# Calculated band gaps of crystals that contain fluorine

I calculated the band gaps of 12 crystals that contain fluorine with TASK, running VASP, and set out the values in the table below. I did not relax the structures with the method used for the properties but beforehand, with HSE06+D3. Unlike the other columns, the mean atomic mass requires no calculation of the kind described here, since it is fixed by the formula.

| crystal | structure | band gap (eV) | mean atomic mass (u) |
|---|---|---|---|
| NbAlF8 | Amm2 | 5.5 | 27 |
| PH2SeC8F3 | P-1 | 1.9 | 18 |
| NbGaF8 | Cmmm | 4.5 | 31 |
| GeF4 | C2/c | 8.5 | 30 |
| SnF4 | C2/c | 4.6 | 39 |
| PbF4 | C2/c | 2.0 | 57 |
| PH2C8OF3 | P-1 | 1.9 | 13 |
| ScNbF8 | Amm2 | 5.5 | 29 |
| AsPN2F4 | Cm | 6.1 | 26 |
| AsNF2 | Cmc2_1 | 4.9 | 32 |
| PNF2 | Cmc2_1 | 7.6 | 21 |
| NbInF8 | Amm2 | 5.6 | 36 |

In the series GeF4 8.5 eV, SnF4 4.6 eV, PbF4 2.0 eV, where only one element changes, passing down a group of the periodic table, the band gap falls at each step. Between band gap and mean atomic mass the table shows no evident connection.